The table brings together 6 crystals of space group P6_3mc and their elastic constant C33, shear modulus and band gap, every figure the result of a calculation with r2SCAN+rVV10, run in VASP.

```json
[
  {"crystal": "PtS2", "C33 (GPa)": 34, "shear modulus (GPa)": 30.6, "band gap (eV)": 1.069},
  {"crystal": "TiS2", "C33 (GPa)": 42, "shear modulus (GPa)": 25.7, "band gap (eV)": 0.250},
  {"crystal": "ZrS2", "C33 (GPa)": 35, "shear modulus (GPa)": 22.4, "band gap (eV)": 1.278},
  {"crystal": "PbS2", "C33 (GPa)": 29, "shear modulus (GPa)": 17.4, "band gap (eV)": 0.259},
  {"crystal": "SnSe", "C33 (GPa)": 28, "shear modulus (GPa)": 16.9, "band gap (eV)": 0.189},
  {"crystal": "PbSe", "C33 (GPa)": 22, "shear modulus (GPa)": 11.8, "band gap (eV)": 0.198}
]
```

The elastic constant C33 and the shear modulus move together for most of these crystals, a higher elastic constant C33 generally coming with a higher shear modulus. The trend is not without exceptions. The elastic constant C33 of TiS2 is higher than that of PtS2, 42 GPa compared with 34 GPa, but the shear modulus of TiS2 is lower: 25.7 GPa against 30.6 GPa. Of all the crystals here, PtS2 has the highest shear modulus, at 30.6 GPa, and PbSe the lowest shear modulus, at 11.8 GPa.